**Calculated surface energy, electron affinity and band gap for films that contain strontium**

For 10 films that contain strontium, surface energy, electron affinity and band gap were calculated with HSE06 using the unnamed plane-wave code. The results are tabulated below.

\begin{tabular}{lrrrrr}
\hline
crystal & crystal structure & film & surface energy (J/m²) & electron affinity (eV) & band gap (eV) \\
\hline
Sr2NF(001) & Fd-3m & 10.6 Å & 0.49 & 1.266 & 1.644 \\
SrNiO3(10-10) & P6\_3mc & 18.5 Å & 0.63 & 2.307 & 3.155 \\
Sr2ZnAsP(110) & Cmc2\_1 & 4.1 Å & 0.66 & 1.899 & 1.610 \\
Sr2TiO4(100) & I4/mmm & 3.9 Å & 0.84 & 1.022 & 4.003 \\
Sr2MgSb2(100) & Cmc2\_1 & 7.1 Å & 0.79 & 3.266 & 0.760 \\
SrCa4O5(010) & C2/m & 5.1 Å & 1.65 & 1.439 & 2.496 \\
Sr5TeSe4(001) & I4/m & 9.4 Å & 0.34 & 1.944 & 3.065 \\
SrCoGe2O6(001) & C2/c & 10.5 Å & 0.88 & 2.494 & 3.722 \\
SrZnO2(010) & Pnma & 6.6 Å & 0.89 & 2.701 & 3.142 \\
SrAgBiSe3(010) & P2\_1/m & 4.2 Å & 0.33 & 3.186 & 2.456 \\
\hline
\end{tabular}

The electron affinity ranges from 1.022 eV for Sr2TiO4(100) to 3.266 eV for Sr2MgSb2(100). The electron affinity and the band gap show no clear relation in this table.